Calculated net spin moments per atom for crystals that contain manganese

This table holds the net spin moments per atom of 18 crystals that contain manganese, calculated with r2SCAN+rVV10 in VASP. The structures were relaxed beforehand with PBE, not with the method used here. The mean atomic mass column comes straight from the formula, not from the calculations.

```
crystal         structure  mean atomic mass (u)  net moment per atom (μB)
YMn2O4               R-3m                  37.5                     1.286
Mn2BiCl             P-6m2                  88.6                     0.000
MnPdSb       half-Heusler                  94.4                     1.411
Mn2Cd2AsPI2          P3m1                  86.8                     1.121
YMn2O4               C2/c                  37.5                     1.286
MnBiO3                R3m                  62.4                     0.800
MnSnO3                R-3                  44.3                     0.000
Mn2CoSnO6              R3                  38.4                     1.100
Ba2MnMoO6           Fm-3m                  52.2                     0.500
MnAs2O6             P-31m                  33.4                     0.556
Mn2Al2GaSi           P4mm                  43.6                     0.676
Mn2FeCo9           P4/mmm                  58.0                     2.120
Mn2CoSn             F-43m                  71.9                     2.243
MnAgAs             P4/nmm                  79.2                     0.000
CsMnI3           P6_3/mmc                 113.7                     0.000
HfMnO3                R-3                  56.3                     0.000
Mn2TeSe              P3m1                  79.1                     2.500
Mn2FeNi9           P4/mmm                  57.8                     1.370
```

I see no clear relation between mean atomic mass and net spin moment per atom in this table. Averaged over the 3 crystals that contain cobalt, the net spin moment per atom is 1.821 μB. For the rest it is 0.767 μB. MnAgAs and Mn2TeSe have nearly the same mean atomic mass (79.2 u and 79.1 u) but clearly different net spin moments per atom: 0.000 μB and 2.500 μB.